## Crystals of two elements, computed volume per atom and formation energy

Calculations with SevenNet-l3i5 in SevenNet gave volume per atom and formation energy for 10 crystals of two elements. The results are listed below.

| crystal | structure | volume per atom (Å³) | formation energy (eV/atom) |
|---|---|---|---|
| MoN | rock salt | 10.34 | -0.037 |
| TaO2 | I4_1/amd | 12.31 | -2.568 |
| NiRu | R-3m | 12.67 | 0.158 |
| Sn3N4 | Fd-3m | 13.65 | 0.162 |
| Al3Cu | P4/mmm | 14.99 | -0.088 |
| TiPt | CsCl type | 16.07 | -0.849 |
| Au4W | I4/m | 17.65 | 0.392 |
| SiGe3 | P6_3mc | 22.84 | 0.018 |
| LaIn3 | Cu3Au type | 27.56 | -0.509 |
| YSe | zinc blende | 33.33 | -1.262 |

YSe has the largest volume per atom in the table, 33.33 Å³. The smallest volume per atom belongs to MoN, with 10.34 Å³. Here the volume per atom says little about the formation energy. No clear trend is seen.